**Mean nearest-neighbour distance and elastic constant C12: results for crystals that contain cadmium**

This table holds mean nearest-neighbour distance and elastic constant C12 for 14 crystals that contain cadmium. The calculations used MACE-MPA-0 as implemented in MACE. Unlike the other columns, the mean atomic mass follows directly from the formula.

```
crystal             mean atomic mass (u)  mean nearest-neighbour distance (Å)  C12 (GPa)
AlIn3Cd2O8 (R-3m)                   51.7                                 2.08     106.16
Zn2CdSnO4 (P3m1)                    53.2                                 2.10      73.30
La2CdMoO6 (R-3)                     58.2                                 2.14     122.30
Mg3CdO4 (Pm-3m)                     31.2                                 2.22      99.15
InCd2AsO2 (I4/mmm)                  74.4                                 2.35     657.30
CdZnS2 (I-42d)                      60.5                                 2.42      50.82
MnCdCoSi (P4mm)                     63.6                                 2.50      66.28
Nb2Cd3P4 (P-43m)                    71.9                                 2.53      63.31
Cd2BiTe6N (P31m)                   121.3                                 2.62      12.35
MgCd3Se4 (P3m1)                     84.7                                 2.66      34.11
ZnCdTe2 (I-42d)                    108.2                                 2.74      33.94
YCd4SbS4 (P4/mmm)                   78.9                                 2.75      38.61
Cd4Hg2Te5S (P3m1)                  126.7                                 2.80      26.70
Nb2Cd3Bi4 (P-43m)                  151.0                                 2.83      42.54
```

Where the elastic constant C12 is higher, the mean nearest-neighbour distance is usually smaller. Nb2Cd3Bi4 is an exception. Its elastic constant C12 is higher than that of Cd2BiTe6N (42.54 GPa against 12.35 GPa), but its mean nearest-neighbour distance is larger (2.83 Å against 2.62 Å).

This also happens for InCd2AsO2 and Zn2CdSnO4. InCd2AsO2 has the higher elastic constant C12, 657.30 GPa compared with 73.30 GPa. Still, the mean nearest-neighbour distance of InCd2AsO2 is larger, 2.35 Å compared with 2.10 Å. Crystals that contain oxygen (5 of them) average 211.64 GPa in elastic constant C12, the rest 40.96 GPa. InCd2AsO2 has the highest elastic constant C12, at 657.30 GPa. Cd2BiTe6N has the lowest elastic constant C12, at 12.35 GPa.